**Elastic constant C33, lattice thermal conductivity at 300 K, shear modulus and elastic constant C44 of crystals of space group P6_3/mmc**

This table summarizes calculated values of elastic constant C33, lattice thermal conductivity at 300 K, shear modulus and elastic constant C44 for 6 crystals of space group P6_3/mmc. Each value comes from rVV10, as implemented in the unnamed plane-wave code.

| crystal | C33 (GPa) | lattice thermal conductivity at 300 K (W/(m K)) | shear modulus (GPa) | C44 (GPa) |
|---|---|---|---|---|
| WTe2 | 50.9 | 15 | 28.91 | 17.20 |
| WSe2 | 56.0 | 31 | 33.85 | 14.48 |
| WS2 | 57.4 | 105 | 39.04 | 14.36 |
| MoS2 | 56.7 | 54 | 35.70 | 13.78 |
| MoSe2 | 54.9 | 27 | 30.84 | 13.74 |
| BN | 36.2 | 227 | 89.92 | 2.97 |

- The ranking by shear modulus matches the ranking by lattice thermal conductivity at 300 K for every crystal listed.
- Of all entries, BN shows the highest shear modulus and WTe2 the lowest.
- The series WS2 39.04 GPa, WSe2 33.85 GPa, WTe2 28.91 GPa shows the shear modulus falling at every step as one element descends its group.